### Crystals of space group R-3c: minimum optical phonon frequency and lattice parameter c

For 11 crystals of space group R-3c, the minimum optical phonon frequency and lattice parameter c were calculated at the SevenNet-0 level using SevenNet 0.13.0. The results are collected in the following table.

| crystal | min. optical phonon at Γ (cm⁻¹) | c (Å) |
|---|---|---|
| LuCrO3 | -132 | 12.86 |
| LaGaO3 | 20 | 13.45 |
| ScInO3 | -139 | 14.25 |
| In2O3 | 114 | 14.78 |
| Rb3AgO2 | 38 | 15.66 |
| YBO3 | -740 | 12.12 |
| Bi2O3 | 69 | 14.31 |
| YGaO3 | -132 | 13.05 |
| Y2O3 | 136 | 15.25 |
| AgAu2Sn3 | 13 | 17.56 |
| LiTaO3 | -170 | 13.81 |

As a rule, though not without exception, a crystal with a higher minimum optical phonon frequency also has a larger lattice parameter c. Compare In2O3 and AgAu2Sn3: the minimum optical phonon frequency is 114 cm⁻¹ for In2O3 and 13 cm⁻¹ for AgAu2Sn3, so In2O3 has the higher minimum optical phonon frequency. Its lattice parameter c, however, is smaller: 14.78 Å against 17.56 Å. The minimum optical phonon frequency ranges from -740 cm⁻¹ for YBO3 to 136 cm⁻¹ for Y2O3.

The table of phonon frequencies should be read with one convention in mind: a negative value marks an imaginary frequency. Where such a value occurs, the structure is not stable in this form.